# Results for crystals of three elements: minimum direct gap and maximum zone-centre phonon frequency without LO shift

The table below lists the minimum direct gap and maximum zone-centre phonon frequency without LO shift of 9 crystals of three elements, calculated with r2SCAN+D3(BJ) in the unnamed code. The mean atomic mass needed no calculation beyond the formula.

```
crystal	structure	minimum direct gap (eV)	mean atomic mass (u)	max. phonon at Γ, no LO shift (cm⁻¹)
Mg2SiO4	P-3m1	5.7	20.1	991.93
CaHBr	P4/nmm	4.5	40.3	1049.38
MgZn3S4	P3m1	2.9	43.6	402.78
Sc2InN3	P-3m1	2.5	41.1	641.45
Ga3InS4	P3m1	1.8	56.5	353.94
MgGeP2	I-42d	1.7	39.7	396.90
ZnSn2O3	P2_1/m	1.2	58.5	573.72
GeSeS	P2/m	0.4	61.2	359.56
Au5HBr4	I4/mmm	0.1	130.5	170.21
```

The maximum zone-centre phonon frequency without LO shift ranged from 170.21 cm⁻¹ for Au5HBr4 to 1049.38 cm⁻¹ for CaHBr. Crystals with a larger minimum direct gap mostly had a higher maximum zone-centre phonon frequency without LO shift as well, though not in every case. The trend did not hold for Ga3InS4 and ZnSn2O3: Ga3InS4 had the larger minimum direct gap (1.8 eV, against 1.2 eV for ZnSn2O3), but its maximum zone-centre phonon frequency without LO shift, 353.94 cm⁻¹, was lower than that of ZnSn2O3, 573.72 cm⁻¹.